Minimum direct gaps of crystals of space group Pnma

For 7 crystals of space group Pnma, the minimum direct gaps were calculated with LDA (VWN) using FLEUR, and the results are given below. The crystal structures were relaxed beforehand with PBE+D3(BJ). Unlike the other columns, the mean atomic mass follows directly from each formula.

| crystal | mean atomic mass (u) | minimum direct gap (eV) |
|---|---|---|
| CuPS2 | 40 | 0.3 |
| CuSbS2 | 62 | 0.9 |
| SbSBr | 78 | 1.7 |
| Bi2S3 | 103 | 1.2 |
| BiSBr | 107 | 1.8 |
| Bi2Se3 | 131 | 0.8 |
| Bi2Te3 | 160 | 0.3 |

The minimum direct gap and the mean atomic mass show no clear relation in this table. The series Bi2S3 1.2 eV, Bi2Se3 0.8 eV, Bi2Te3 0.3 eV shows the minimum direct gap falling at every step down the group.